Below you will find gap between filled and empty levels and defect formation energy of 8 oxygen interstitials. The numbers come from rVV10 calculations run in the unnamed code.

```
crystal,crystal structure,defect,gap between filled and empty levels (eV),defect formation energy (eV)
Mo2SBr2,Cmcm,"O interstitial, cell of 31 atoms",0.6,0.442
AlB5N6,Cm,"O interstitial, cell of 37 atoms",1.7,0.305
GeBi3SbTe7,P3m1,"O interstitial, cell of 37 atoms",0.4,-0.619
CdPbSeS,R3m,"O interstitial, cell of 29 atoms",1.0,-0.663
GeSb2S4,R3m,"O interstitial, cell of 29 atoms",0.4,-0.843
GeBiSbTe4,R-3m,"O interstitial, cell of 43 atoms",0.5,-0.915
Hf5Se9S,P3m1,"O interstitial, cell of 46 atoms",0.3,-1.874
Ge3As2P,C2/m,"O interstitial, cell of 37 atoms",0.3,-2.072
```

Averaged over the 4 crystals that contain germanium, the gap between filled and empty levels is 0.4 eV. The others average 0.9 eV. Sorting by defect formation energy mostly sorts by gap between filled and empty levels as well: crystals with a higher defect formation energy generally show a larger gap between filled and empty levels. The O interstitial in GeBi3SbTe7 goes against this: its defect formation energy is higher than that of the O interstitial in GeBiSbTe4 (-0.619 eV against -0.915 eV), yet its gap between filled and empty levels is smaller (0.4 eV against 0.5 eV).

Quick note on the defects: they are neutral, and the energies assume exchange of atoms with the pure elements.